Calculated values of density of states near the Fermi level, density and lattice parameter a for 12 crystals of the CsCl type follow. All runs used PBEsol+SOC in VASP.

| crystal | DOS within 0.2 eV of the Fermi level (states/eV per atom) | density (g/cm³) | a (Å) |
|---|---|---|---|
| VMo | 0.65 | 8.70 | 3.037 |
| RuSi | 0.13 | 8.70 | 2.911 |
| GaPd | 0.33 | 10.16 | 3.065 |
| InPd | 0.35 | 10.73 | 3.247 |
| BeAu | 0.24 | 13.69 | 2.923 |
| VW | 0.78 | 13.81 | 3.045 |
| ScRu | 0.92 | 7.62 | 3.169 |
| VRe | 0.47 | 14.48 | 3.007 |
| CdPd | 0.41 | 10.92 | 3.217 |
| LiIn | 0.29 | 5.44 | 3.337 |
| TiRu | 0.26 | 8.77 | 3.044 |
| HfRu | 0.22 | 14.14 | 3.202 |

The largest lattice parameter a belongs to LiIn, the smallest to RuSi. No clear trend links lattice parameter a and density of states near the Fermi level across these crystals.